Results for films with (110) faces, surface energy and work function

This log entry collects the surface energy and work function of 11 films with (110) faces, calculated at the PBE level in GPAW 26.7.0.

| crystal | crystal structure | film | surface energy (J/m²) | work function (eV) |
|---|---|---|---|---|
| TiN(110) | rock salt | 10.5 Å | 2.65 | 3.1 |
| ScGa(110) | CsCl type | 9.5 Å | 1.14 | 3.7 |
| Mg2ZnPd(110) | Heusler | 9.1 Å | 0.88 | 3.8 |
| TiAl(110) | P4/mmm | 6.0 Å | 1.69 | 4.0 |
| HfTiSi4(110) | F222 | 8.5 Å | 2.09 | 4.1 |
| TlBi(110) | zinc blende | 12.4 Å | 0.21 | 4.2 |
| Mo(110) | bcc | 8.9 Å | 2.86 | 4.6 |
| AlCo(110) | CsCl type | 4.0 Å | 2.26 | 4.7 |
| WMo(110) | P4/mmm | 9.0 Å | 3.05 | 4.8 |
| FeNi2Pt(110) | Pmmm | 8.5 Å | 1.72 | 5.1 |
| AuPt(110) | P4/mmm | 10.1 Å | 1.32 | 5.6 |

Knowing the work function of a crystal here says little about its surface energy. WMo(110) has the highest surface energy of the set, 3.05 J/m², while the lowest surface energy is that of TlBi(110), 0.21 J/m².